### Density and lattice parameter a of crystals of space group I-4 that contain selenium

Below are the density and lattice parameter a of 8 crystals of space group I-4 that contain selenium. The values are results of vdW-DF3-opt1 calculations carried out with Quantum ESPRESSO 7.5. The column of mean atomic mass is derived from the formula of each crystal rather than calculated.

| crystal | density (g/cm³) | a (Å) | mean atomic mass (u) |
|---|---|---|---|
| InCdAgSiSe4 | 4.98 | 6.102 | 84.88 |
| LiAgB2Se4 | 5.20 | 5.663 | 56.54 |
| LiCdAgSiSe4 | 4.88 | 5.763 | 71.40 |
| CdCuAgSiSe4 | 5.51 | 5.815 | 78.47 |
| MgAg2GeSe4 | 5.18 | 5.946 | 78.57 |
| Cu2ZnSnSe4 | 5.67 | 5.683 | 78.38 |
| CdAgAuSiSe4 | 6.26 | 5.847 | 95.15 |
| Ga4SiGeSe2 | 4.78 | 5.693 | 67.19 |

The largest lattice parameter a in the table is that of InCdAgSiSe4, 6.102 Å, and the smallest is that of LiAgB2Se4, 5.663 Å. For most crystals in the table, a larger lattice parameter a corresponds to a higher mean atomic mass. This does not hold for InCdAgSiSe4 and CdAgAuSiSe4: InCdAgSiSe4 has the larger lattice parameter a of the two, 6.102 Å compared with 5.847 Å, while its mean atomic mass of 84.88 u is lower than the 95.15 u of CdAgAuSiSe4.